For 10 films with (100) faces that contain platinum, the density of states near the Fermi level, maximum atomic spin moment and mean nearest-neighbour distance were computed with PBEsol. The program used was VASP. The table summarises the results.

```
crystal,crystal structure,film,DOS within 0.2 eV of the Fermi level (states/eV per atom),max. spin moment of an atom (μB),mean nearest-neighbour distance (Å)
Zr3TiZnPt(100),–,"11 Å, Ti at the surface",1.3,0.38,2.6968
NiPdPt3(100),–,"8 Å, Ni at the surface",1.8,0.75,2.5751
Ni6Pt(100),C2/m,5.0 Å,1.8,0.75,2.4076
AlCo2Pt(100),I4/mmm,5.5 Å,1.4,1.45,2.5119
Co4NiPt2(100),C2/m,8.5 Å,1.3,1.91,2.4137
CoNiPt(100),P4/nmm,6.6 Å,1.4,1.94,2.4143
Co2NiPt3(100),C2/m,19.6 Å,1.2,1.96,2.5650
FeCoPt(100),Imm2,3.9 Å,1.3,2.99,2.4040
Fe2PdPt(100),I4/mmm,3.8 Å,1.0,3.03,2.5383
FeNi2Pd2Pt(100),C2,8.7 Å,1.1,3.13,2.5246
```

The table suggests an inverse connection between maximum atomic spin moment and density of states near the Fermi level. Crystals with a larger maximum atomic spin moment usually show a lower density of states near the Fermi level. The trend does not hold for AlCo2Pt(100) and Zr3TiZnPt(100). Although the maximum atomic spin moment of AlCo2Pt(100) is larger (1.45 μB compared with 0.38 μB), its density of states near the Fermi level of 1.4 states/eV per atom is higher than the 1.3 states/eV per atom of Zr3TiZnPt(100). Of the crystals in the table, FeNi2Pd2Pt(100) has the largest maximum atomic spin moment, 3.13 μB, and Zr3TiZnPt(100) has the smallest, 0.38 μB. Of the crystals in the table, 3 contain iron. Their mean maximum atomic spin moment is 3.05 μB, whereas the remaining crystals have a mean of 1.31 μB.